**Band gaps of crystals of space group R32**

We calculated the band gaps of 9 crystals of space group R32 with PBE, running the calculations in VASP. The table gathers the results. Before these calculations, the crystal structures had been relaxed with a different method, PBEsol. Unlike the other values, the mean atomic mass is simply worked out from the formula of each crystal.

\begin{tabular}{lrr}
\hline
crystal & band gap (eV) & mean atomic mass (u) \\
\hline
GaInTe3 & 0.000 & 113.5 \\
Ta3Nb3Ge2 & 0.000 & 120.9 \\
PtRh5B6 & 0.000 & 64.5 \\
SrSc2NbO6 & 0.000 & 36.6 \\
LaIn2BiO6 & 1.976 & 67.4 \\
ScInO3 & 2.956 & 41.6 \\
ScGaO3 & 3.970 & 32.5 \\
LaY3O6 & 4.283 & 50.2 \\
ScAlO3 & 4.453 & 24.0 \\
\hline
\end{tabular}

Sort the rows by mean atomic mass and the band gap mostly drops as you go, so a higher mean atomic mass usually means a smaller band gap. LaIn2BiO6 and SrSc2NbO6 run against this tendency. LaIn2BiO6 has the higher mean atomic mass of the two (67.4 u and 36.6 u), while its band gap is larger (1.976 eV and 0.000 eV). Group the crystals by whether they contain oxygen. The 6 that do have a mean band gap of 2.940 eV, the others one of 0.000 eV. In ScAlO3 4.453 eV, ScGaO3 3.970 eV, ScInO3 2.956 eV, a single element is replaced by the next one down its group each time, and the band gap goes down with each replacement. Calculations with PBE usually underestimate band gaps compared with measurements.